This table lists the ionisation energy and band gap of 17 films that contain silver, calculated with HSE06@PBE in GPAW. The crystal structures were relaxed with PBE before these calculations.

| crystal | crystal structure | film | ionisation energy (eV) | band gap (eV) |
|---|---|---|---|---|
| AgIO4(110) | I-42m | 14.7 Å | 7.981 | 1.975 |
| LiAgF2(110) | I-42d | 7.3 Å | 7.785 | 3.787 |
| AgGaS2(110) | I-42d | 8.2 Å | 6.805 | 2.664 |
| AgCl(001) | rock salt | 11.2 Å | 6.790 | 2.595 |
| AlAgO2(11-20) | R-3m | 7.3 Å | 6.301 | 2.667 |
| Ag2GeS3(010) | Cmc2_1 | 3.5 Å | 6.273 | 2.620 |
| NaAgSe(110) | – | 10 Å, Ag at the surface | 6.173 | 1.344 |
| Ag2IBr(100) | P4/nmm | 6.4 Å | 6.101 | 1.454 |
| BaAg2SnSe4(001) | I222 | 8.6 Å | 5.798 | 1.834 |
| Na2Ag4Te3(110) | – | 8 Å, Ag at the surface | 5.783 | 0.953 |
| LaAgO2(11-20) | R-3m | 3.8 Å | 5.755 | 4.046 |
| BaAg2S2(10-11) | P-3m1 | 13.5 Å | 5.613 | 1.946 |
| AgP2(001) | P2_1/c | 18.1 Å | 5.508 | 0.633 |
| TlAgSe(010) | Pnma | 9.4 Å | 5.382 | 1.885 |
| SrAgSeF(100) | P4/nmm | 6.3 Å | 4.318 | 1.432 |
| Li2AgSb(100) | Cmcm | 12.1 Å | 3.637 | 0.732 |
| Ba2AgSb(110) | Heusler | 11.8 Å | 3.079 | 0.611 |

The band gap and the ionisation energy mostly move together, so a larger band gap usually means a higher ionisation energy. LaAgO2(11-20) and AgIO4(110) go against the trend. With 4.046 eV against 1.975 eV, LaAgO2(11-20) has the larger band gap, yet its ionisation energy of 5.755 eV is lower than the 7.981 eV of AgIO4(110). BaAg2S2(10-11) breaks the pattern too when set against NaAgSe(110). Its band gap is larger (1.946 eV compared with 1.344 eV), but the ionisation energy of BaAg2S2(10-11) (5.613 eV) is lower than that of NaAgSe(110) (6.173 eV). On average, the band gap is 2.896 eV for the 3 crystals that contain oxygen and 1.749 eV for the rest.